This table gives the shear modulus, formation energy and longitudinal speed of sound for 12 crystals that contain carbon. The values come from calculations with PBEsol, done in the unnamed plane-wave code.

\begin{tabular}{lrrr}
\hline
crystal & shear modulus (GPa) & formation energy (eV/atom) & longitudinal speed of sound (km/s) \\
\hline
In4C3 (R-3m) & 56 & 0.9750 & 5.08 \\
Si4SnC (P1) & 63 & 0.2033 & 7.04 \\
Ta2SiC (Pmm2) & 89 & -0.2087 & 5.28 \\
Si7GeC8 (P3m1) & 181 & -0.1875 & 11.28 \\
Mn2FeAs6C6 (P-31m) & 5 & 1.3586 & 2.89 \\
TiNbCN (P4mm) & 195 & -1.1867 & 9.14 \\
TaNbMoC2 (R3m) & 151 & -0.4991 & 6.76 \\
ZrTa3C4 (Pmmm) & 222 & -0.7643 & 7.00 \\
TiNb2C3 (P-3m1) & 214 & -0.7513 & 9.15 \\
Hf6Al2CN (C2/m) & 104 & -0.8280 & 5.06 \\
Mo4C3 (Cmmm) & 195 & -0.0893 & 8.12 \\
TaMoCN (Pmm2) & 255 & -0.7617 & 7.64 \\
\hline
\end{tabular}

The formation energy is highest for Mn2FeAs6C6, with 1.3586 eV/atom. It is lowest for TiNbCN, with -1.1867 eV/atom. The table shows an inverse link. A higher shear modulus mostly comes with a lower formation energy. The tendency fails for Mo4C3 and Hf6Al2CN. Of the two, Mo4C3 has the higher shear modulus, with 195 GPa against 104 GPa. But the formation energy of Mo4C3 is higher: -0.0893 eV/atom against -0.8280 eV/atom. Among the crystals, 3 contain nitrogen. Their mean formation energy is -0.9255 eV/atom, against 0.0041 eV/atom for the rest.